The table lists gap between filled and empty levels and maximum atomic spin moment for 10 point defects in crystals that contain indium, calculated with HSE06 in the unnamed plane-wave code.

```
crystal    crystal structure                                    defect  gap between filled and empty levels (eV)  max. spin moment of an atom (μB)
InAs             zinc blende                                  12.5% Nb                                     0.200                              1.37
CuInS2                 I-42d                 W-doped, cell of 40 atoms                                     0.342                              0.60
InN                 wurtzite                                  4.17% Mn                                     0.497                              3.55
Ba2In2O5                Ima2                 P-doped, cell of 36 atoms                                     1.470                              0.49
InBiO3                   R3c                Ti-doped, cell of 40 atoms                                     2.507                              0.80
In2S3                   R-3c                Fe-doped, cell of 40 atoms                                     1.604                              4.04
InP              zinc blende  far pair of Fe dopants, cell of 32 atoms                                     0.934                              3.85
InAg2BSe4                I-4                Ti-doped, cell of 32 atoms                                     1.568                              0.89
In2Ge2O7                C2/m                 B-doped, cell of 33 atoms                                     2.465                              0.41
Mg2InPN4              Pmn2_1                Ge-doped, cell of 64 atoms                                     0.705                              0.12
```

In this table the maximum atomic spin moment and the gap between filled and empty levels show no clear relation. The maximum atomic spin moment is largest for Fe-doped In2S3, at 4.04 μB, and smallest for Ge-doped Mg2InPN4, at 0.12 μB.